The table below lists the volume per atom and density of 15 crystals that contain sulfur, as calculated with PBEsol in VASP.

```
crystal              volume per atom (Å³)  density (g/cm³)
LiGaSeS (Cm)                        21.20            3.676
AlGaCu2S4 (I-42m)                   18.16            4.023
MoS3 (Imma)                         18.59            4.291
Mg2SnSe2S (I4mm)                    21.84            4.527
Ga2CdSe2S2 (C2)                     23.68            4.748
CdAg2SnS4 (I-42m)                   23.79            5.018
LiLu4AlS8 (F-43m)                   21.95            5.350
CdAg2SnSe2S2 (Aem2)                 25.66            5.411
Cd4Pb2SeS5 (P3m1)                   28.15            5.425
Sn2SeS (P3m1)                       26.32            5.495
Sn4SeS3 (R-3m)                      24.33            5.546
Cd8Te5S3 (P3m1)                     30.51            5.557
YTlTeS (C2/m)                       28.45            6.610
La8S (P-62m)                        31.88            6.618
Hg6TeSe2S3 (Cm)                     28.09            7.810
```

The volume per atom ranges from 18.16 Å³ for AlGaCu2S4 to 31.88 Å³ for La8S. A larger volume per atom tends to go with a higher density in this table.

This does not hold for Cd8Te5S3 and Hg6TeSe2S3. The volume per atom of Cd8Te5S3 is larger (30.51 Å³ against 28.09 Å³), but its density is lower (5.557 g/cm³ against 7.810 g/cm³). Cd4Pb2SeS5 and Sn4SeS3 constitute a further counterexample. The larger volume per atom is obtained for Cd4Pb2SeS5, at 28.15 Å³ compared with 24.33 Å³ for Sn4SeS3. Nevertheless, the density of Cd4Pb2SeS5 (5.425 g/cm³) is lower than the 5.546 g/cm³ calculated for Sn4SeS3. The relation used is: density = 1.6605 × mean atomic mass / volume per atom, where the mass is in u, the volume in Å³ and the density in g/cm³. A mean volume per atom of 29.02 Å³ is found for the 3 crystals that contain tellurium, compared with 23.80 Å³ for the rest. Cd4Pb2SeS5 (volume per atom 28.15 Å³, density 5.425 g/cm³) and Hg6TeSe2S3 (volume per atom 28.09 Å³, density 7.810 g/cm³) agree closely in the first property but not in the second.